A table of films that contain silicon and their electron affinity, minimum direct gap and ionisation energy

We calculated the electron affinity, minimum direct gap and ionisation energy for 7 films that contain silicon with vdW-DF-cx in SIESTA, and the results are listed below. The crystal structures themselves come from an earlier relaxation with PBEsol, a separate method.

```
crystal	crystal structure	film	electron affinity (eV)	minimum direct gap (eV)	ionisation energy (eV)
La2Si3N4O3(100)	P-42_1m	11.7 Å	2.033	1.996	3.958
HfSiC2(11-20)	–	10 Å, Hf at the surface	2.740	0.957	3.524
Hf2TiSi3C6(11-20)	–	10 Å, Ti at the surface	3.308	0.779	3.850
Si3N4(0001)	P6_3/m	5.8 Å	3.853	2.285	6.138
SiGeO4(110)	C222_1	15.0 Å	3.937	4.310	8.199
HfSiO4(110)	F-43m	11.6 Å	4.385	0.895	5.280
SiO2(0001)	P3_221	5.5 Å	4.891	3.591	8.386
```

Crystals with a larger minimum direct gap mostly have a higher ionisation energy as well. The trend is not followed by La2Si3N4O3(100) and HfSiO4(110). The minimum direct gap of La2Si3N4O3(100) is larger (1.996 eV, against 0.895 eV for HfSiO4(110)), while the ionisation energy of La2Si3N4O3(100), at 3.958 eV, is lower than the 5.280 eV of HfSiO4(110). The crystals that contain hafnium, 3 in all, have a mean minimum direct gap of 0.877 eV, while the other crystals have a mean of 3.046 eV.